# Minimum direct gap, ionisation energy and electron affinity for films that contain silver

For each of 8 films that contain silver, the file records the minimum direct gap, ionisation energy and electron affinity as calculated with PBE+D3(BJ) using VASP 6.6.1. Geometry relaxation was done separately with PBEsol, and the resulting structures were used as they stood.

```
crystal	crystal structure	film	minimum direct gap (eV)	ionisation energy (eV)	electron affinity (eV)
Ag2O(111)	Pn-3m	10.9 Å	0.412	4.9	4.535
LaAgO2(11-20)	R-3m	5.7 Å	2.268	3.8	1.655
InAgSe2(100)	P4/nmm	7.9 Å	0.352	4.6	4.481
Na3Ag2I5(110)	–	11 Å, Ag at the surface	1.810	6.2	4.406
AgBiO2(010)	C2/m	8.8 Å	1.238	4.5	3.304
AgAsPI(110)	Pmm2	5.5 Å	0.369	4.8	4.381
KAgSiO3(001)	C2/c	10.0 Å	2.354	3.9	1.729
Na3Ag2Cl5(010)	Immm	11.0 Å	2.160	5.1	2.977
```

The largest minimum direct gap in the table belongs to KAgSiO3(001) (2.354 eV), and the smallest to InAgSe2(100) (0.352 eV). In most cases, the entries with a larger electron affinity are those with a smaller minimum direct gap. The trend does not hold for Ag2O(111) and InAgSe2(100). Although Ag2O(111) has the larger electron affinity of the two (4.535 eV versus 4.481 eV), its minimum direct gap of 0.412 eV is larger than that of InAgSe2(100) (0.352 eV). Na3Ag2I5(110) and AgAsPI(110) have nearly the same electron affinity (4.406 eV and 4.381 eV) but clearly different values of minimum direct gap (1.810 eV and 0.369 eV).